The ionisation energy, band gap and electron affinity of 7 single layers that contain selenium are given below. These values come from calculations with HSE06@PBE in GPAW 26.7.0. Before these calculations, all structures had been relaxed with PBEsol.

| crystal | ionisation energy (eV) | band gap (eV) | electron affinity (eV) |
|---|---|---|---|
| GeSnSe2 | 4.6 | 1.47 | 3.101 |
| Na2SnH6Se6 | 6.1 | 2.87 | 3.188 |
| ZrPtSn2Se4S4 | 6.3 | 1.07 | 5.217 |
| SnSe2 | 6.4 | 1.39 | 5.018 |
| In3Se2S | 6.6 | 2.56 | 3.992 |
| HfSn3Se6S2 | 6.6 | 0.94 | 5.627 |
| In4Se5S | 6.6 | 1.04 | 5.607 |

Next we compare the electron affinity with the band gap. Crystals with a larger electron affinity mostly have a smaller band gap. Na2SnH6Se6 and GeSnSe2 run against this tendency. Although Na2SnH6Se6 has the larger electron affinity (3.188 eV, compared with 3.101 eV for GeSnSe2), its band gap of 2.87 eV is larger than the 1.47 eV of GeSnSe2.